Here is what I got for 11 point defects in crystals that contain silicon. The table lists their outward shift of the neighbours and maximum shift of a host atom, all calculated with Tersoff in LAMMPS.

| crystal | crystal structure | defect | mean outward shift of neighbours (Å) | max. shift of a host atom (Å) |
|---|---|---|---|---|
| SiO2 | C2/c | O vacancy (site 3 of 5), cell of 23 atoms | 0.21 | 0.2 |
| SiGe7 | P3m1 | Ge vacancy (site 3 of 7), cell of 71 atoms | 0.12 | 0.2 |
| Si3Ge2 | Imm2 | Si-on-Ge antisite (next to 4 Ge), cell of 30 atoms | -0.03 | 0.0 |
| Si3Ge | Cm | Si vacancy (site 1 of 9), cell of 35 atoms | 0.33 | 0.4 |
| Si11Ge5 | Pm | Ge vacancy (site 4 of 5), cell of 31 atoms | 0.15 | 0.2 |
| Si11Ge | Pmm2 | Si vacancy (site 3 of 7), cell of 23 atoms | 0.23 | 0.3 |
| Si13Ge | R3m | Si vacancy (site 10 of 13), cell of 41 atoms | -0.07 | 0.6 |
| Si7Ge | Cm | Ge-on-Si antisite (site 3 of 7), cell of 32 atoms | 0.03 | 0.0 |
| SiGe2 | P3m1 | Si vacancy (site 4 of 4), cell of 47 atoms | -0.59 | 2.5 |
| Si3Ge5 | R3m | Si vacancy (site 2 of 3), cell of 31 atoms | 0.13 | 0.1 |
| SiC | R3m | C-on-Si antisite, −1% biaxial strain in the (111) plane, cell of 54 atoms | -0.21 | 0.2 |

For these entries the maximum shift of a host atom and the outward shift of the neighbours look unrelated, at least without a clear trend one way or the other. I get the largest outward shift of the neighbours for the Si vacancy in Si3Ge, 0.33 Å, and the smallest outward shift of the neighbours for the Si vacancy in SiGe2, -0.59 Å.